## Computed volume per atom, Poisson's ratio and elastic constant C33 for crystals of space group R3m

Calculations with PET-MAD-S 1.6 in UPET provided the volume per atom, Poisson's ratio and elastic constant C33 of the 15 crystals of space group R3m listed here.

| crystal | volume per atom (Å³) | Poisson's ratio | C33 (GPa) |
|---|---|---|---|
| TaNb3VN5 | 10.383 | 0.3442 | 332.14 |
| NbSiC2 | 12.194 | 0.2874 | 386.83 |
| AlCuSeS | 20.070 | 0.2951 | 88.19 |
| Ag4PbP10 | 21.403 | 0.3135 | 130.01 |
| SrCuAgSi | 21.433 | 0.2795 | 75.01 |
| Si9Sn | 21.452 | 0.2480 | 169.16 |
| Al3GaInP5 | 21.456 | 0.2603 | 158.28 |
| Re3WTe4S4 | 21.527 | 0.2945 | 122.64 |
| Al7As6P | 22.565 | 0.2558 | 140.76 |
| Hf4SeS7 | 23.466 | 0.2342 | 99.15 |
| GaIn6P7 | 24.935 | 0.2935 | 126.87 |
| Ge4TeSe3 | 25.335 | 0.2414 | 20.32 |
| Zn5Te4S | 26.692 | 0.2841 | 99.08 |
| K3Li3AsP | 27.389 | 0.3532 | 37.77 |
| AuSbTe2 | 27.573 | 0.3141 | 61.16 |

In general, the elastic constant C33 is lower where the volume per atom is larger. The tendency fails for Al7As6P and AlCuSeS. Although Al7As6P has the larger volume per atom, 22.565 Å³ against 20.070 Å³, its elastic constant C33 of 140.76 GPa is higher than the 88.19 GPa of AlCuSeS.

Whether every crystal listed here can be synthesized is not established by these calculations. Some are known only as hypothetical structures.